## Computed distance to the site's neighbours and change in volume per atom of selected point defects in crystals that contain lithium

The table below lists the distance to the site's neighbours and change in volume per atom of 12 point defects in crystals that contain lithium. All values were calculated with PBE in CP2K 2026.2.

```
crystal	crystal structure	defect	mean distance to neighbours (Å)	change in volume (%)
Li4IN	R-3m	25% Ni	1.7998	-2.10
LiNbO2	Cmcm	6.25% N, −1% biaxial strain in the (11-20) plane	2.0890	0.64
BaLi2MgAsPO8	P3	25% Hg	2.6160	6.86
LiHgP	R3m	In-doped, +3% biaxial strain in the (111) plane, cell of 24 atoms	2.6739	0.53
LiZnSb	P4/nmm	12.5% Ge, +0.5% biaxial strain in the (100) plane	2.7734	-1.83
LiGaS2	P-3m1	Br-doped, cell of 36 atoms	2.7822	2.08
Li2Fe2AsP	P4mm	25% Mg	2.7866	1.10
LiFeP	P4/nmm	12.5% Cd	2.8010	1.84
Li3Sb	Fm-3m	16.7% Pb	3.0103	17.04
NaLiSc2Te4	P4/mmm	12.5% Br	3.0328	-0.41
NaLiPt4	F-43m	Pb-doped, cell of 24 atoms	3.2090	1.21
Ca2LiMg	Heusler	Ag-doped, cell of 32 atoms	3.3418	-1.36
```

In this table there is no clear relation between the distance to the site's neighbours and the change in volume per atom. With distances to the site's neighbours of 3.0103 Å and 3.0328 Å, Li3Sb with 16.7% Pb and NaLiSc2Te4 with 12.5% Br are hardly different in this respect. Their changes in volume per atom, 17.04 % and -0.41 %, are clearly apart. Of all the crystals listed, Ag-doped Ca2LiMg has the largest distance to the site's neighbours, at 3.3418 Å. The smallest value belongs to Li4IN with 25% Ni, at 1.7998 Å.